Computed defect formation energy, maximum gap near the Fermi level and maximum shift of a host atom for point defects in crystals that contain tellurium

The defect formation energy, maximum gap near the Fermi level and maximum shift of a host atom reported here for 8 point defects in crystals that contain tellurium are calculated values. They were obtained with CP2K, using optB88-vdW.

| crystal | crystal structure | defect | defect formation energy (eV) | max. gap near the Fermi level (eV) | max. shift of a host atom (Å) |
|---|---|---|---|---|---|
| BiSb3Te6 | R3m | Sb vacancy (site 2 of 3), cell of 29 atoms | 1.91 | 0.35 | 0.16 |
| WMoTeS3 | P3m1 | S-on-Te antisite, cell of 24 atoms | -1.96 | 0.40 | 0.05 |
| Li3NbTe2S2 | Cmm2 | S-on-Te antisite, cell of 32 atoms | -1.24 | 1.15 | 0.33 |
| Sb4Te2Se3S | Cm | Te-on-Se antisite (site 1 of 3), cell of 30 atoms | 0.28 | 0.23 | 0.08 |
| GeSb2Te2Se2 | R3m | Sb vacancy (next to 6 Se), cell of 27 atoms | 1.40 | 0.33 | 0.45 |
| Pb4TeSe3 | Cmmm | Pb interstitial, cell of 33 atoms | 2.43 | 0.27 | 1.38 |
| GeBi2Te4 | R-3m | Bi-on-Ge antisite, cell of 28 atoms | 0.33 | 0.50 | 0.20 |
| BaTe | CsCl type | Te interstitial, cell of 33 atoms | 4.02 | 0.32 | 0.84 |

The highest defect formation energy in the table is found for the Te interstitial in BaTe, at 4.02 eV, and the lowest for the S-on-Te antisite in WMoTeS3, at -1.96 eV. Where the maximum shift of a host atom is larger, the defect formation energy is mostly higher too. One deviation from the trend is found when the S-on-Te antisite in Li3NbTe2S2 is compared with the Sb vacancy in BiSb3Te6: with a larger maximum shift of a host atom (0.33 Å against 0.16 Å), the S-on-Te antisite in Li3NbTe2S2 nevertheless has a defect formation energy that is lower (-1.24 eV against 1.91 eV). A mean defect formation energy of -0.97 eV is obtained for the 3 crystals that contain sulfur, compared with 2.02 eV for the rest.

Neutral defects were assumed throughout. The energies correspond to atoms being exchanged with the pure elements.